**Calculated density and volume per atom of crystals that contain gallium**

This table gives the density and volume per atom of 19 crystals that contain gallium as calculated with PBEsol in GPAW. The column of mean atomic mass comes from the formula, not from the calculations.

| crystal | structure | density (g/cm³) | mean atomic mass (u) | volume per atom (Å³) |
|---|---|---|---|---|
| Ga2Tl2TeSeS2 | Pma2 | 6.7 | 102 | 25.3 |
| Al5GaP6 | P31m | 2.6 | 33 | 20.5 |
| Ta3BeGa | Cmmm | 13.6 | 124 | 15.1 |
| Ga4AgAu | Pmn2_1 | 9.2 | 97 | 17.6 |
| BaAl2Ga2 | C2/m | 4.9 | 66 | 22.6 |
| ZrGa | Pnma | 7.1 | 80 | 18.8 |
| CaGa2 | I4_1/amd | 4.4 | 60 | 22.4 |
| CaGa2As2 | P2_1/c | 4.9 | 66 | 22.3 |
| GaCuSe2 | P-4m2 | 5.6 | 73 | 21.7 |
| TiGa | CsCl type | 6.4 | 59 | 15.4 |
| NbGa2Ni9 | P4/mmm | 9.3 | 63 | 11.3 |
| CaGa2CdPd | P4/nmm | 6.6 | 80 | 20.1 |
| GaMo4Se8 | F-43m | 6.9 | 83 | 20.0 |
| Ga6CuPt | P-6m2 | 8.4 | 85 | 16.8 |
| Al5Ga3Au4 | P-43m | 8.6 | 94 | 18.2 |
| Ga4SbAs3 | Pm | 5.3 | 78 | 24.4 |
| LiGaTe2 | P4/mmm | 5.8 | 83 | 23.8 |
| Ga4Si2SeS | I-4 | 4.1 | 56 | 22.5 |
| GaPt | Amm2 | 13.1 | 132 | 16.8 |

In the volume per atom column, the top value is found for Ga2Tl2TeSeS2 and the bottom value for NbGa2Ni9, 25.3 Å³ and 11.3 Å³ respectively. In most pairs of crystals, the one with the larger volume per atom has the lower density.

Compare Ga2Tl2TeSeS2 with Al5GaP6: although Ga2Tl2TeSeS2 has the larger volume per atom, 25.3 Å³ as opposed to 20.5 Å³, its density (6.7 g/cm³) is higher than that of Al5GaP6 (2.6 g/cm³). Density is the mean atomic mass divided by the volume per atom. For Ga2Tl2TeSeS2 the larger volume is outweighed by the heavier atoms, 102 u compared with 33 u for Al5GaP6, so Ga2Tl2TeSeS2 ends up denser. Likewise, the volume per atom of ZrGa is larger than that of TiGa, with 18.8 Å³ against 15.4 Å³, while the density of ZrGa is higher, at 7.1 g/cm³ against 6.4 g/cm³. The higher density of ZrGa comes from its heavier atoms. Their mean mass is 80 u, while that of TiGa is 59 u, and this more than makes up for the larger volume per atom of ZrGa. If only the 4 crystals that contain selenium are taken, the mean volume per atom is 22.4 Å³. For the crystals that remain it is 19.1 Å³.

Calculations of this kind do not show whether all of these crystals can be made, and some of them exist only on paper.